# Calculated band gap and minimum optical phonon frequency for crystals that contain caesium

I ran PBE calculations in VASP for 7 crystals that contain caesium. The table gives their band gap and minimum optical phonon frequency. The mean atomic mass is not a result of the calculations. It follows from the formula.

| crystal | structure | mean atomic mass (u) | band gap (eV) | min. optical phonon at Γ (cm⁻¹) |
|---|---|---|---|---|
| Cs2InAgI6 | Fm-3m | 124.99 | 0.000 | -34 |
| CsReO4 | I4_1/amd | 63.85 | 4.148 | -34 |
| Cs2InAuBr6 | I4/mmm | 105.70 | 0.986 | -30 |
| CsHgSb | P6_3/mmc | 151.75 | 0.000 | 24 |
| Cs2PtC2 | P-3m1 | 96.98 | 1.213 | 25 |
| CsAsF6 | R-3 | 40.23 | 5.140 | 29 |
| CsCdCl3 | cubic perovskite | 70.33 | 1.708 | 49 |

Mean atomic mass and band gap mostly move in opposite directions. Where the mean atomic mass is higher, the band gap is usually smaller.

Band gaps calculated with PBE are usually smaller than measured ones. A phonon frequency below zero in the table is really an imaginary frequency. That means the structure would not stay in this form.